We start from a table of 6 crystals of three elements. For each one it gives the maximum atomic spin moment, formation energy and mean nearest-neighbour distance, as calculated with PBE in SIESTA.

| crystal | max. spin moment of an atom (μB) | formation energy (eV/atom) | mean nearest-neighbour distance (Å) |
|---|---|---|---|
| CsMnI3 (P6_3/mmc) | 4.57 | -1.26 | 3.160 |
| Mn2ZnCu (P4/mmm) | 3.64 | 0.10 | 2.597 |
| NaVS2 (R-3m) | 2.04 | -1.12 | 2.565 |
| ZrVF6 (Fm-3m) | 2.63 | -3.49 | 2.034 |
| Sr2Co2O5 (P4/mmm) | 2.32 | -1.93 | 2.029 |
| HfVO4 (P2_1/m) | 0.97 | -2.87 | 1.859 |

Of the crystals in the table, CsMnI3 has the largest mean nearest-neighbour distance, 3.160 Å, and HfVO4 the smallest, 1.859 Å. If we order the crystals by mean nearest-neighbour distance, the maximum atomic spin moment mostly increases along the list as well. Not every pair follows this. Although NaVS2 has a larger mean nearest-neighbour distance than ZrVF6 (2.565 Å against 2.034 Å), its maximum atomic spin moment is smaller (2.04 μB against 2.63 μB). An almost equal mean nearest-neighbour distance does not guarantee a similar maximum atomic spin moment. Mn2ZnCu and NaVS2 have mean nearest-neighbour distances of 2.597 Å and 2.565 Å, yet maximum atomic spin moments of 3.64 μB and 2.04 μB.